Results for crystals of three elements: elastic constant C13 and elastic constant C11

The table lists the elastic constant C13 and elastic constant C11 of 12 crystals of three elements, calculated with r2SCAN in the unnamed code.

```
crystal	C13 (GPa)	C11 (GPa)
LiNbBr3 (P6_3/mmc)	10.4	35.2
Na2PdC2 (P-3m1)	17.1	50.1
InAuTe2 (I-42d)	42.5	61.8
Hg4SeS3 (P3m1)	41.0	75.4
Eu3Te2S (P-3m1)	27.0	75.5
MgCdS2 (P-4m2)	53.0	92.5
YCuO2 (R-3m)	93.4	191.7
AlCu2Pt (I-4m2)	169.7	224.9
HfSnO4 (P-42_1m)	156.9	270.4
Ti3Al2W3 (R32)	135.2	272.1
Ga2MoO6 (P4_2/mnm)	152.3	281.4
MoSiC2 (P3m1)	145.2	356.4
```

Crystals with a higher elastic constant C13 tend to have a higher elastic constant C11 as well. One deviation is found for AlCu2Pt and MoSiC2. The elastic constant C13 is 169.7 GPa for AlCu2Pt and 145.2 GPa for MoSiC2, while the elastic constant C11 is 224.9 GPa and 356.4 GPa, so the elastic constant C11 of AlCu2Pt is lower despite its higher elastic constant C13. Of the crystals listed, 3 contain oxygen. Their mean elastic constant C13 is 134.2 GPa, against 71.2 GPa for the remaining entries.